Bulk modulus and longitudinal speed of sound across crystals of three elements

Bulk modulus and longitudinal speed of sound, calculated with PBEsol in VASP, for 9 crystals of three elements. Values are below.

```
crystal           bulk modulus (GPa)  longitudinal speed of sound (km/s)
NbCo2Pt (P4/mmm)              266.69                               5.945
V2WMo (Heusler)               253.76                               5.569
HfSi2C3 (Cmc2_1)              198.39                               7.055
GePbO4 (Cmmm)                 175.57                               5.500
Y3AlC (Pm-3m)                  83.13                               6.168
MgSn3S4 (Pm-3m)                63.19                               4.759
Ca3SnTe4 (Pm-3m)               41.38                               3.853
AlInSe2 (Pmn2_1)               32.48                               3.423
Cs2HF (R-3m)                   16.52                               2.616
```

Trend: higher bulk modulus, higher longitudinal speed of sound. It holds for most rows, not all. One case that does not fit: NbCo2Pt against HfSi2C3. The bulk modulus of NbCo2Pt is higher (266.69 GPa against 198.39 GPa). Its longitudinal speed of sound is lower (5.945 km/s against 7.055 km/s). Largest value of longitudinal speed of sound is for HfSi2C3 (7.055 km/s). Smallest is for Cs2HF (2.616 km/s).